## Results for point defects in crystals that contain silicon (change in volume per atom and distance to the site's neighbours)

The table lists 6 point defects in crystals that contain silicon with their change in volume per atom and distance to the site's neighbours. Every value comes from my PET-MAD-S 1.6 calculations in UPET.

| crystal | crystal structure | defect | change in volume (%) | mean distance to neighbours (Å) |
|---|---|---|---|---|
| BaNaLi4Si2 | Pmm2 | 25% Ga | -1.81 | 2.64 |
| WSi2 | I4/mmm | V-doped, cell of 27 atoms | -0.77 | 2.57 |
| PtSi | Pnma | 6.25% Pd, −2% biaxial strain in the (001) plane | 0.00 | 2.65 |
| Si2GeSn | P-4m2 | As-doped, +2.4% biaxial strain in the (001) plane, cell of 32 atoms | 0.01 | 2.49 |
| Si6GeC5 | Cm | 8.33% Ga | 0.69 | 1.97 |
| SiC | R-3m | 3.85% Ga | 0.76 | 2.02 |

PtSi with 6.25% Pd comes out on top in distance to the site's neighbours at 2.65 Å, while Si6GeC5 with 8.33% Ga sits at the bottom with 1.97 Å. There is a loose tendency for crystals with a larger distance to the site's neighbours to have a smaller change in volume per atom. Compare PtSi with 6.25% Pd with BaNaLi4Si2 with 25% Ga. The distance to the site's neighbours of PtSi with 6.25% Pd is 2.65 Å, that of BaNaLi4Si2 with 25% Ga 2.64 Å, but the change in volume per atom of PtSi with 6.25% Pd, 0.00 %, is larger than that of BaNaLi4Si2 with 25% Ga, -1.81 %. Although BaNaLi4Si2 with 25% Ga and PtSi with 6.25% Pd are about level in distance to the site's neighbours, at 2.64 Å and 2.65 Å, they are well apart in change in volume per atom, at -1.81 % and 0.00 %.